The table lists 10 crystals that contain nitrogen with their minimum optical phonon frequency, elastic constant C11 and volume per atom. All values were calculated with PET-OMAD-S in UPET 0.3.1.

```
crystal           min. optical phonon at Γ (cm⁻¹)  C11 (GPa)  volume per atom (Å³)
Ti2N (R-3m)                                   236      310.3                 12.12
Al2PN (R-3m)                                  230      206.4                 11.83
InBN2 (I-42d)                                 156      409.2                  9.55
Zr2MoC2N (P3m1)                               128      442.1                 11.54
ZnGeN2 (R3m)                                  120      281.7                 11.50
Ta2MoN3 (P-6m2)                               114      550.7                 10.39
Hf2TaC2N (P3m1)                                99      474.4                 11.54
Sc4GaN5 (R-3m)                                 98      391.4                 10.78
Ti2NbW3N6 (P3m1)                               71      532.6                  9.91
Al4SbP2N (P-4m2)                               67      130.8                 18.93
```

Among these crystals, the minimum optical phonon frequency of Ti2N is highest, namely 236 cm⁻¹. That of Al4SbP2N is lowest, namely 67 cm⁻¹. Here the elastic constant C11 does not follow the minimum optical phonon frequency in any clear way.